For 8 crystals that contain magnesium, the longitudinal speed of sound, shear modulus and transverse speed of sound were calculated with PBEsol in VASP, and the table gathers the results.

```
crystal	longitudinal speed of sound (km/s)	shear modulus (GPa)	transverse speed of sound (km/s)
CaMg2CdTe4 (Cm)	3.189	6.87	1.3
MgZnCd2Te4 (Pmm2)	3.433	15.27	1.7
MgNi2Te3 (P6_322)	3.985	23.76	1.8
MgZn2CdSe4 (Pm)	4.119	20.20	2.0
Mg2ZnCdSe2S2 (Cmm2)	4.611	18.87	2.2
K4Mg4Sb3As (I4mm)	3.807	16.04	2.2
Sr3MgSe4 (Pm-3m)	4.430	30.00	2.6
BaMg3S4 (Pm-3m)	5.945	37.33	3.4
```

- Of all the crystals listed, BaMg3S4 has the highest longitudinal speed of sound (5.945 km/s) and CaMg2CdTe4 the lowest longitudinal speed of sound (3.189 km/s).
- Where the transverse speed of sound is higher, the longitudinal speed of sound is usually higher too.
- One pair that goes against it is K4Mg4Sb3As and MgZn2CdSe4. Although K4Mg4Sb3As has the higher transverse speed of sound, 2.2 km/s compared with 2.0 km/s, its longitudinal speed of sound of 3.807 km/s is lower than the 4.119 km/s of MgZn2CdSe4.
- A mean longitudinal speed of sound of 3.536 km/s for the 3 crystals that contain tellurium stands against 4.582 km/s for all the others.

Some of the crystals in this list exist only on paper, and calculations of this kind do not reveal which of them can be made.